# A survey of crystals of space group C2/m that contain carbon: computed minimum optical phonon frequency, bulk modulus, transverse speed of sound and volume per atom

For 8 crystals of space group C2/m that contain carbon, the minimum optical phonon frequency, bulk modulus, transverse speed of sound and volume per atom listed in the table are results of calculations carried out with UPET at the PET-OMAD-S level.

| crystal | min. optical phonon at Γ (cm⁻¹) | bulk modulus (GPa) | transverse speed of sound (km/s) | volume per atom (Å³) |
|---|---|---|---|---|
| Zr6CN5 | 162.1 | 234.29 | 4.355 | 11.9 |
| TiTa2W2C5 | 74.0 | 309.72 | 3.450 | 10.5 |
| Zr5CN4 | 147.3 | 233.23 | 4.370 | 12.0 |
| Hf6C5 | 134.3 | 197.67 | 3.343 | 13.4 |
| Zr6C5 | 181.7 | 160.31 | 4.412 | 14.0 |
| Ta5NbC6 | 85.9 | 301.72 | 3.371 | 11.0 |
| Ti6C5 | 266.2 | 191.10 | 5.576 | 10.9 |
| TiMo3C4 | -85.5 | 306.54 | 4.384 | 10.1 |

At one end of the range of minimum optical phonon frequencies stands Ti6C5 with 266.2 cm⁻¹, at the other TiMo3C4 with -85.5 cm⁻¹. In most of these crystals a higher minimum optical phonon frequency is matched by a lower bulk modulus, although this holds as a tendency rather than a rule.

One pair that goes against it is Zr6CN5 and Hf6C5. Although Zr6CN5 has the higher minimum optical phonon frequency, 162.1 cm⁻¹ compared with 134.3 cm⁻¹, its bulk modulus of 234.29 GPa is higher than the 197.67 GPa of Hf6C5. Descending a group in the series Ti6C5 266.2 cm⁻¹, Zr6C5 181.7 cm⁻¹, Hf6C5 134.3 cm⁻¹, with all other elements fixed, one finds the minimum optical phonon frequency decreasing steadily. In the table of phonon frequencies, negative values denote imaginary frequencies, and their presence indicates that the structure is not stable in this form.